### Calculated values of maximum atomic spin moment and band gap on the k-point mesh for crystals of space group Pm

Calculations with r2SCAN in VASP 6.6.1 supply the maximum atomic spin moment and band gap on the k-point mesh of 13 crystals of space group Pm, and the table collects the results. The structures used here were not relaxed with the same method but had been relaxed beforehand with PBE+U. Gaps under 0.1 eV are given as zero. Mean atomic mass is included for comparison, but it comes from the formula and not from the calculations.

```
crystal,max. spin moment of an atom (μB),mean atomic mass (u),gap on the k-point mesh (eV)
Lu3YFe4O12,4.0,51,1.7
Ca5Fe4NO13,4.0,28,0.0
V3NiAg2O10,1.7,37,0.0
Al3Co5O9F,2.7,30,0.7
Fe3NiP4O16,4.2,25,0.0
Li5Mn3P4O16,4.5,21,0.0
V3MnP4O16,4.4,24,0.0
Cr3NiP4O16,2.8,25,0.0
MnFe3P4O16,4.2,25,0.9
Lu3ScV4O12,1.7,48,0.7
KLi3Fe4F12,3.7,26,1.2
TiMn3P4O16,4.5,25,0.0
Ba5Ni4CO13,1.2,50,0.0
```

If we separate out the 4 crystals that contain manganese, their mean maximum atomic spin moment is 4.4 μB, while the others average 2.9 μB. Crystals with a larger maximum atomic spin moment tend to have a lower mean atomic mass, although this is a tendency rather than a strict rule. Lu3YFe4O12 and Al3Co5O9F run against this tendency. Lu3YFe4O12 has the larger maximum atomic spin moment (4.0 μB against 2.7 μB), while its mean atomic mass of 51 u is higher than the 30 u of Al3Co5O9F.